Calculated volume per atom and density of states near the Fermi level for crystals that contain niobium

Here are 12 crystals that contain niobium. For each one the table gives the volume per atom and density of states near the Fermi level. These are calculated values, from PBEsol runs in VASP.

\begin{tabular}{lrrr}
\hline
crystal & structure & volume per atom (Å³) & DOS within 0.2 eV of the Fermi level (states/eV per atom) \\
\hline
NbSn & P6\_3mc & 25.2 & 1.37 \\
TiNbAl5Cu & P4/mmm & 15.3 & 0.73 \\
Ta3NbMo4 & P4/mmm & 16.3 & 0.64 \\
NbWGe4 & P4/mmm & 15.4 & 0.31 \\
Ta2NbMoC4 & Cmm2 & 11.1 & 0.68 \\
NbGaS4 & R-3m & 18.6 & 0.41 \\
NbRe2Mo & C2/m & 15.4 & 0.74 \\
NbH & I4/mmm & 9.8 & 0.53 \\
Ta2Nb4C3 & C2/m & 13.7 & 0.33 \\
TaNbCo6 & P-6m2 & 11.5 & 0.95 \\
Ta2NbWC4 & P-6m2 & 11.1 & 0.64 \\
TiNbAl2 & Heusler & 16.1 & 1.01 \\
\hline
\end{tabular}

The largest volume per atom belongs to NbSn, with 25.2 Å³. The smallest volume per atom belongs to NbH, with 9.8 Å³. Do not look for a pattern between density of states near the Fermi level and volume per atom here. The table shows none.

Not all of these crystals are known to be makeable. Some exist only on paper, and these calculations do not settle the matter.